For this table I ran GPAW 26.7.0 with PBEsol on 12 crystals of space group I4mm and took their volume per atom and density of states near the Fermi level from the output.

| crystal | volume per atom (Å³) | DOS within 0.2 eV of the Fermi level (states/eV per atom) |
|---|---|---|
| HfRuMoN3 | 10.68 | 0.749 |
| InCu2Au2Sn | 17.59 | 0.296 |
| NbMoO5 | 17.95 | 0.276 |
| Cu2Au2SnSb | 18.09 | 0.317 |
| NaRhGe3 | 19.09 | 0.441 |
| LaYCuS4 | 19.75 | 0.156 |
| GaAgSn | 19.91 | 0.413 |
| SnP | 21.56 | 0.247 |
| BaNi2BiAs | 21.61 | 0.719 |
| LaRhSn3 | 24.44 | 0.367 |
| BaIn2AgRh | 24.54 | 0.613 |
| BaIn2AgPd | 24.94 | 0.585 |

BaIn2AgPd comes out on top in volume per atom at 24.94 Å³, while HfRuMoN3 sits at the bottom with 10.68 Å³. I looked for a trend between volume per atom and density of states near the Fermi level, but the values look scattered.